**The bulk modulus and volume per atom of crystals of space group Amm2**

The following data cover 13 crystals of space group Amm2. Their bulk modulus and volume per atom were calculated with MACE-MPA-0, using MACE 0.3.16.

```
crystal,bulk modulus (GPa),volume per atom (Å³)
Ti3Al2Ni2Cu3,129.9,13.819
Ta2WCN2,333.0,10.686
Al2Ga2PN3,120.1,13.213
Zr3TiN4O2,131.3,17.222
CaMg5GeSnO2,66.8,17.036
MgSnSeC,70.0,20.874
Al3NiCuRh,146.7,13.302
Li8ZrSnO8,77.3,11.118
Ti3CoPd2Ge3,152.4,15.086
Ti2CoNiSi2,181.3,13.053
InCuSe2,46.2,25.430
Al2Ga2In4Sb3As5,51.2,28.765
Ga3Au,49.0,18.850
```

Where the bulk modulus is higher, the volume per atom is generally smaller. Ti3CoPd2Ge3 is an exception: its bulk modulus is higher than that of Li8ZrSnO8 (152.4 GPa against 77.3 GPa), yet its volume per atom is larger (15.086 Å³ against 11.118 Å³). The largest volume per atom in the table belongs to Al2Ga2In4Sb3As5, at 28.765 Å³, and the smallest to Ta2WCN2, at 10.686 Å³.